Formation energy, volume per atom, effective hole mass and effective electron mass across a set of crystals that contain silver

Using the unnamed code with r2SCAN, I calculated the formation energy, volume per atom, effective hole mass and effective electron mass of 15 crystals that contain silver, as listed below.

```
crystal          structure  formation energy (eV/atom)  volume per atom (Å³)  hole mass (mₑ)  electron mass (mₑ)
Na6AgAuO4             Cmmm                      -1.159                17.813            4.44                 1.2
AlGaAg2S4              I-4                      -0.793                21.369            0.74                 0.2
Ga2CuAgTe2S2            C2                      -0.457                24.191            0.25                 0.1
LiAgB2S4               I-4                      -0.640                15.523            1.08                 0.4
Al2TlAgF8           I4/mmm                      -3.080                13.320            1.24                 1.5
Cu3AgSO                R3m                      -0.310                16.471            0.69                 0.6
Al2CuAgTe4           I-42m                      -0.410                28.962            0.29                 0.1
Ag4SO                P-43m                      -0.131                21.568            0.53                 0.4
SrAg2O2           I4_1/amd                      -1.284                16.679            0.58                 0.9
Ag4BrCl3             P-43m                      -0.572                27.692            0.85                 0.3
RbAgSe        half-Heusler                      -0.461                31.310            0.45                 0.1
TaAg2AsO6              R-3                      -1.515                10.946            1.91                 0.5
LiAgS               I4/mmm                      -0.772                22.629            1.22                 0.4
Ag3TeC3S2N3             Cm                       0.258                24.733            0.65                 0.5
NbAgS3                 R3c                      -0.683                20.659            0.78                 0.7
```

The volume per atom ranged from 10.946 Å³ for TaAg2AsO6 up to 31.310 Å³ for RbAgSe. Crystals with a larger effective electron mass mostly had a smaller volume per atom. One exception was Na6AgAuO4: its effective electron mass was larger than that of TaAg2AsO6 (1.2 mₑ against 0.5 mₑ), yet its volume per atom was larger (17.813 Å³ against 10.946 Å³). Another exception was Ag3TeC3S2N3. Its effective electron mass of 0.5 mₑ was larger than the 0.2 mₑ of AlGaAg2S4, but its volume per atom, 24.733 Å³, was larger than the 21.369 Å³ of AlGaAg2S4. For the 5 crystals that contain oxygen, the volume per atom averaged 16.695 Å³, compared with 23.039 Å³ for the remaining ones.